This table covers 19 crystals of space group R3m that contain selenium. For each, the density, band gap and lattice parameter a were computed with PBE+D3(BJ). CP2K 2026.2 was used.

```
crystal      density (g/cm³)  band gap (eV)  a (Å)
CdHgTeSe                 6.7            0.0  4.507
ZnHgSe2                  6.7            0.0  4.181
GaAsTeSe2                6.0            0.0  3.873
GaBiTeSe2                7.0            0.0  4.066
BiSe3                    7.3            0.0  3.949
BiSbSe3                  6.9            0.0  4.103
GeSnSeC                  5.3            0.0  4.172
GaSbTe2Se                6.4            0.0  4.062
Zn3Cd3HgSe7              5.8            0.2  4.186
CuBiTeSe                 6.5            0.2  4.631
In4Se3S                  5.3            0.2  4.032
Bi2TeSeS                 7.5            0.2  4.191
Cd2TeSe                  5.6            0.2  4.489
SbAsTe2Se                6.4            0.3  4.074
Cd2SeS                   5.2            0.7  4.243
ZnCdTeSe                 5.6            0.7  4.330
MgZn3Cd3Se7              5.1            0.8  4.156
LiAlSe2                  3.6            0.8  3.962
Mg2SeS                   2.7            2.5  4.112
```

- The density ranges from 2.7 g/cm³ for Mg2SeS to 7.5 g/cm³ for Bi2TeSeS.
- A tendency is seen between band gap and density. Where the band gap is larger, the density is mostly lower.
- One exception is CuBiTeSe compared with GeSnSeC: CuBiTeSe has the larger band gap of the two (0.2 eV against 0.0 eV), yet its density is higher (6.5 g/cm³ against 5.3 g/cm³).
- The same kind of deviation is also seen when Bi2TeSeS is compared with GaAsTeSe2. A larger band gap is computed for Bi2TeSeS (0.2 eV against 0.0 eV). Even so, a higher density is computed for Bi2TeSeS (7.5 g/cm³) than for GaAsTeSe2 (6.0 g/cm³).

Band gaps calculated with PBE+D3(BJ) are usually smaller than measured ones. Whether each of these crystals can actually be made is not shown by such calculations. Some are known only on paper.